The table lists maximum zone-centre phonon frequency without LO shift and bulk modulus for 7 crystals of space group Cmmm, all calculated with EAM in LAMMPS 22 Jul 2025.

| crystal | max. phonon at Γ, no LO shift (cm⁻¹) | bulk modulus (GPa) |
|---|---|---|
| WMo | 266.9 | 292.2 |
| TaW5 | 225.7 | 287.0 |
| TaW4Mo3 | 255.7 | 279.0 |
| Fe2CoPt | 269.0 | 171.1 |
| Fe2CoPd | 270.1 | 157.6 |
| Fe2CoNi | 297.2 | 141.2 |
| Fe2CoCu | 284.8 | 131.1 |

Range of maximum zone-centre phonon frequency without LO shift: from 225.7 cm⁻¹ for TaW5 up to 297.2 cm⁻¹ for Fe2CoNi. The maximum zone-centre phonon frequency without LO shift broadly runs against the bulk modulus: a higher bulk modulus usually comes with a lower maximum zone-centre phonon frequency without LO shift. The trend fails for WMo and TaW5. Although the bulk modulus of WMo is higher (292.2 GPa, against 287.0 GPa), its maximum zone-centre phonon frequency without LO shift is higher, at 266.9 cm⁻¹ against 225.7 cm⁻¹. The maximum zone-centre phonon frequency without LO shift goes down steadily as one element is swapped for the next down its group (Fe2CoNi 297.2 cm⁻¹, Fe2CoPd 270.1 cm⁻¹, Fe2CoPt 269.0 cm⁻¹). Averaged over the 3 crystals that contain tungsten, the maximum zone-centre phonon frequency without LO shift is 249.4 cm⁻¹. The remaining crystals average 280.3 cm⁻¹.